# Volume per atom, band gap, shear modulus and longitudinal speed of sound computed for crystals of space group Pm

For 13 crystals of space group Pm, the volume per atom, band gap, shear modulus and longitudinal speed of sound were calculated with PBE in VASP 6.6.1 and collected in the table below. Measured band gaps are usually larger than those obtained with PBE, and the values recorded here were read with this in mind. PBE usually gives volumes slightly larger than measured ones, so the densities here were expected to be slightly too low.

```
crystal        volume per atom (Å³)  band gap (eV)  shear modulus (GPa)  longitudinal speed of sound (km/s)
Cs3KAg2Bi2                    43.96            0.7                 4.92                                 1.9
Cs3KAg2Sb2                    41.88            1.1                 5.47                                 2.2
CsK3Ag2Bi2                    39.48            0.7                 6.04                                 2.2
Cs3KAg2As2                    36.86            0.9                 5.78                                 2.3
Ga4TeSeS2                     27.12            1.0                15.23                                 3.5
MgZnCdHgSe4                   27.62            0.5                17.18                                 3.6
In4Sb2AsP                     32.16            0.0                20.94                                 3.7
Al2GaInSb2As2                 28.24            0.0                27.59                                 4.3
Al2In2Sb2AsP                  29.05            0.0                26.57                                 4.3
Al4As3P                       23.66            0.3                37.13                                 6.0
Al2Ga3InP6                    21.69            1.5                45.66                                 6.2
AlInB2N4                      10.48            0.8                72.65                                 7.9
Al3BP2N2                      13.30            0.6                71.73                                 9.0
```

No crystal in the table exceeded AlInB2N4 in shear modulus, which came to 72.65 GPa, and none fell below Cs3KAg2Bi2, at 4.92 GPa. The table showed a tendency for crystals of higher shear modulus to have a higher longitudinal speed of sound. The tendency did not hold for CsK3Ag2Bi2 and Cs3KAg2As2. With a higher shear modulus (6.04 GPa against 5.78 GPa), CsK3Ag2Bi2 nevertheless had the lower longitudinal speed of sound of the two (2.2 km/s against 2.3 km/s).